# A table of effective electron mass, formation energy and mean nearest-neighbour distance for crystals of space group P3m1

To get a feel for how such data can be read, we start from a table of 10 crystals of space group P3m1. Their effective electron mass, formation energy and mean nearest-neighbour distance were calculated with PBE in VASP 6.6.1. The mean atomic mass is listed only for comparison, since it can be found from the formula without any calculation. Calculations like these cannot tell us whether every one of these crystals can actually be made, and some of them exist only on paper.

```
crystal,electron mass (mₑ),formation energy (eV/atom),mean atomic mass (u),mean nearest-neighbour distance (Å)
Zn3Cd5SeS7,0.1,-0.654,66.3,2.4744
Al2Ga3InN6,0.2,-0.627,38.5,1.9525
Sr3SiSe,0.2,-0.763,74.0,3.1215
Mg5Zn3SeS7,0.2,-1.153,38.8,2.4236
ScInO3,0.3,-2.427,41.6,2.1362
NaAlGaAgO4,0.3,-1.736,36.4,2.0208
LaLu2AlO6,0.5,-3.157,61.2,2.1465
Pb4Te2SeS,0.6,-0.364,149.4,2.9835
MgZn5Sn2Te8,0.6,-0.384,100.6,2.7407
ScAl3B2N6,2.5,-0.954,19.3,1.7523
```

Of all the crystals listed, Sr3SiSe has the largest mean nearest-neighbour distance (3.1215 Å) and ScAl3B2N6 the smallest (1.7523 Å). There is a clear trend between the mean nearest-neighbour distance and the mean atomic mass. On the whole, the crystals with a larger mean nearest-neighbour distance also show a higher mean atomic mass. The comparison of Sr3SiSe with Pb4Te2SeS goes against the trend. Although Sr3SiSe has the larger mean nearest-neighbour distance of the two, 3.1215 Å rather than 2.9835 Å, its mean atomic mass is lower: 74.0 u against 149.4 u.